# Table of density of states near the Fermi level and change in volume per atom for point defects in crystals that contain silicon

Calculated values only: density of states near the Fermi level and change in volume per atom of 19 point defects in crystals that contain silicon, obtained with the unnamed code at the PBEsol level.

| crystal | crystal structure | defect | DOS within 0.4 eV of the Fermi level (states/eV per atom) | change in volume (%) |
|---|---|---|---|---|
| Si7Ge4C | Cm | 12.5% Ga | 0.138 | -0.2 |
| Si5Sn3 | P1 | Al-doped, cell of 32 atoms | 0.147 | 0.2 |
| Si7Ge4C3 | R3m | 8.33% P | 0.158 | -1.0 |
| PtIrSi2 | P2_1/m | As-doped, cell of 32 atoms | 0.174 | 0.7 |
| Si4Sn3 | R3m | 12.5% Al | 0.220 | 1.1 |
| Si9GeSnC | Cm | 5.56% Co | 0.231 | -6.3 |
| PdPtSi2 | P2_1/m | 12.5% Ge, −3% biaxial strain in the (010) plane | 0.236 | 0.9 |
| PtSi | Pnma | 12.5% Sn | 0.246 | 3.9 |
| PdPt3Si3Ge | Pm | Sb-doped, cell of 32 atoms | 0.276 | 2.3 |
| Co2NiSi6 | I4/mmm | Zn-doped, cell of 36 atoms | 0.294 | 0.7 |
| CoSi2 | fluorite | Ni-doped, cell of 24 atoms | 0.298 | 0.2 |
| AgIrSi2 | Pmn2_1 | 25% Co | 0.371 | -2.3 |
| ZrTiSiGe | Pm | 12.5% Al | 0.415 | 0.7 |
| TiTaSi4 | Amm2 | 8.33% Ge | 0.428 | 1.1 |
| Co3Ru2Si5 | P4/mmm | Ni-doped, cell of 40 atoms | 0.513 | 0.2 |
| Zr5Si3 | P6_3/mcm | Ga-doped, cell of 32 atoms | 0.520 | 0.4 |
| AlSi2O6 | C222 | Ga-doped, cell of 36 atoms | 0.635 | 0.6 |
| Ti2SiGe | C2/m | 14.3% In | 0.651 | 1.9 |
| WSi2 | I4/mmm | 25% Fe | 0.711 | 0.1 |

Plotted against each other, change in volume per atom and density of states near the Fermi level show no clear pattern for these crystals. Between Si7Ge4C with 12.5% Ga (0.138 states/eV per atom) and WSi2 with 25% Fe (0.711 states/eV per atom) lies the whole spread of density of states near the Fermi level in this table.